The following table gives the lattice parameter c, formation energy and lattice parameter b of 7 crystals of space group Ccce, as calculated with r2SCAN in the unnamed plane-wave code.

| crystal | c (Å) | formation energy (eV/atom) | b (Å) |
|---|---|---|---|
| AuPb4 | 6.836 | -0.0547 | 12.23 |
| AuSn4 | 6.533 | 0.0270 | 12.02 |
| PtSn4 | 6.458 | -0.2213 | 11.46 |
| AuGe4 | 5.897 | 0.2775 | 10.76 |
| Ga4Au | 5.685 | -0.0610 | 11.78 |
| AuSi4 | 5.639 | 0.3922 | 10.30 |
| CuSi4 | 5.426 | 0.4009 | 9.96 |

The formation energy was highest for CuSi4, at 0.4009 eV/atom, and lowest for PtSn4, at -0.2213 eV/atom. In most cases, a larger lattice parameter b was accompanied by a lower formation energy. An exception to this tendency was AuPb4: its lattice parameter b was larger than that of PtSn4 (12.23 Å against 11.46 Å), yet its formation energy was higher (-0.0547 eV/atom against -0.2213 eV/atom). In the series AuSi4 0.3922 eV/atom, AuGe4 0.2775 eV/atom, AuSn4 0.0270 eV/atom, AuPb4 -0.0547 eV/atom, where a single element was replaced by the next one down its group, the formation energy fell at each step.